I ran rev-vdW-DF2 calculations in CP2K 2026.2 for 7 crystals of space group P6_3mc. The table gives their lattice parameter c, mean nearest-neighbour distance and density of states near the Fermi level.

| crystal | c (Å) | mean nearest-neighbour distance (Å) | DOS within 0.2 eV of the Fermi level (states/eV per atom) |
|---|---|---|---|
| ReSeS | 12.94 | 2.4485 | 0.8 |
| TiS2 | 11.62 | 2.4244 | 0.1 |
| NbPC2 | 11.77 | 1.8692 | 0.7 |
| SnSeS | 11.51 | 2.7750 | 0.4 |
| TaSeS | 12.70 | 2.5203 | 0.8 |
| WS2 | 12.08 | 2.4297 | 0.4 |
| NbSeS | 12.30 | 2.5320 | 0.9 |

NbSeS comes out with the highest density of states near the Fermi level, 0.9 states/eV per atom. At the other end is TiS2, with 0.1 states/eV per atom. Crystals with a higher density of states near the Fermi level mostly have a larger lattice parameter c as well. It is a tendency, not a strict rule. NbSeS and ReSeS go against this. NbSeS has the higher density of states near the Fermi level, 0.9 states/eV per atom against 0.8 states/eV per atom. Yet its lattice parameter c is smaller, 12.30 Å against 12.94 Å. 4 crystals in the table contain selenium. Their mean density of states near the Fermi level is 0.7 states/eV per atom, against 0.4 states/eV per atom for the others.